Below are band gaps of 10 crystals that contain thallium. None of the values is measured. They were computed in the unnamed code with r2SCAN. The mean atomic mass column needs no calculation. The formula alone fixes it.

| crystal | mean atomic mass (u) | band gap (eV) |
|---|---|---|
| TlCdF3 (cubic perovskite) | 74.76 | 4.28 |
| ZnTlCl3 (cubic perovskite) | 75.22 | 2.29 |
| Tl3VSe4 (I-43m) | 122.50 | 1.82 |
| MnTlF3 (cubic perovskite) | 63.26 | 1.77 |
| LiTlSe2 (P-4m2) | 92.32 | 0.71 |
| Tl2Br3 (P-3m1) | 129.69 | 0.00 |
| Tl2Br (cubic Laves) | 162.89 | 0.00 |
| TlBi2 (P6/mmm) | 207.45 | 0.00 |
| TlBr3 (Cu3Au type) | 111.02 | 0.00 |
| Tl2I (antifluorite) | 178.55 | 0.00 |

Compare TlCdF3 and ZnTlCl3. Their mean atomic masses are 74.76 u and 75.22 u, nearly equal. Their band gaps are 4.28 eV and 2.29 eV, clearly apart. The mean atomic mass and the band gap tend to move in opposite directions. Crystals with a higher mean atomic mass mostly have a smaller band gap. Not every pair fits. For ZnTlCl3, the mean atomic mass is 75.22 u, higher than the 63.26 u of MnTlF3. Its band gap of 2.29 eV is larger than the 1.77 eV of MnTlF3. Of the crystals listed, 3 contain bromine. On average, their band gap is 0.00 eV. For the others it is 1.55 eV.